Point defects in crystals that contain manganese compared by maximum atomic spin moment and maximum gap near the Fermi level

For 13 point defects in crystals that contain manganese we calculated maximum atomic spin moment and maximum gap near the Fermi level with r2SCAN+rVV10, using the unnamed plane-wave code, and collected the results in the table. Structural relaxation was done beforehand, with r2SCAN.

\begin{tabular}{lrrrr}
\hline
crystal & crystal structure & defect & max. spin moment of an atom (μB) & max. gap near the Fermi level (eV) \\
\hline
Li2MnO3 & C2/m & N-doped, cell of 36 atoms & 2.479 & 1.15 \\
MnAlO3 & P-1 & N-doped, cell of 30 atoms & 3.219 & 1.04 \\
MnHO2 & P2\_1/c & N-doped, cell of 32 atoms & 3.236 & 0.63 \\
MnSiN2 & Pna2\_1 & Sb-doped, cell of 32 atoms & 3.908 & 0.87 \\
MnIn2O4 & spinel & N-doped, cell of 28 atoms & 4.072 & 0.33 \\
Rb2MnS2 & Ibam & Mn vacancy, cell of 29 atoms & 4.129 & 1.78 \\
MnS & I-4m2 & Zn-doped, cell of 32 atoms & 4.134 & 2.14 \\
MnSnO3 & R-3 & Sn-on-Mn antisite, cell of 40 atoms & 4.152 & 1.20 \\
Sc2MnSe4 & spinel & Sc vacancy, cell of 27 atoms & 4.212 & 0.67 \\
MnF2 & P4\_2/mnm & Ga-doped, cell of 24 atoms & 4.220 & 1.05 \\
MnCO3 & R-3c & O interstitial, cell of 41 atoms & 4.238 & 2.78 \\
Cs2MnTe2 & C2/c & Rb-doped, cell of 30 atoms & 4.351 & 2.52 \\
MgMnCr4Se8 & F-43m & Se vacancy (next to 3 Cr and 1 Mn), cell of 27 atoms & 4.405 & 0.25 \\
\hline
\end{tabular}

No crystal here exceeds the maximum gap near the Fermi level of the O interstitial in MnCO3, which is 2.78 eV, and none falls below that of the Se vacancy in MgMnCr4Se8, which is 0.25 eV. In this table, the maximum atomic spin moment and the maximum gap near the Fermi level are not related in any clear way. For Ga-doped MnF2 and the O interstitial in MnCO3 the maximum atomic spin moment is almost the same, 4.220 μB and 4.238 μB, but the maximum gaps near the Fermi level differ clearly, at 1.05 eV and 2.78 eV.